Listed are 9 crystals of space group P4/mmm with their volume per atom, formation energy and density, as calculated by PBE in GPAW 26.7.0. Unlike the other values, the mean atomic mass was not calculated but taken from the formula.

| crystal | volume per atom (Å³) | formation energy (eV/atom) | mean atomic mass (u) | density (g/cm³) |
|---|---|---|---|---|
| TaCo2Rh | 13.0 | -0.336 | 100.4 | 12.791 |
| HfWCN | 11.2 | -0.646 | 97.1 | 14.446 |
| NaSnIBr2 | 42.1 | -0.939 | 85.7 | 3.377 |
| Cu3Pd | 13.0 | -0.102 | 74.3 | 9.511 |
| NaCuBr2 | 23.0 | -0.850 | 61.6 | 4.447 |
| ZnSn3O4 | 18.1 | -0.956 | 60.7 | 5.554 |
| Mg2ZnPd | 17.0 | -0.429 | 55.1 | 5.379 |
| La2MnAl8 | 20.4 | -0.260 | 49.9 | 4.053 |
| Ti3NbN4 | 9.9 | -1.518 | 36.6 | 6.121 |

Of the crystals listed, HfWCN has the highest density, at 14.446 g/cm³, and NaSnIBr2 the lowest, at 3.377 g/cm³. Crystals with a higher density tend to have a smaller volume per atom, though not without exceptions. The tendency does not hold for TaCo2Rh compared with Ti3NbN4. With density values of 12.791 g/cm³ and 6.121 g/cm³, their volumes per atom are 13.0 Å³ and 9.9 Å³, so the volume per atom of TaCo2Rh is larger. The mean atomic mass is 100.4 u for TaCo2Rh and 36.6 u for Ti3NbN4. This difference is why TaCo2Rh is denser although its volume per atom is larger: density is mean atomic mass divided by volume per atom.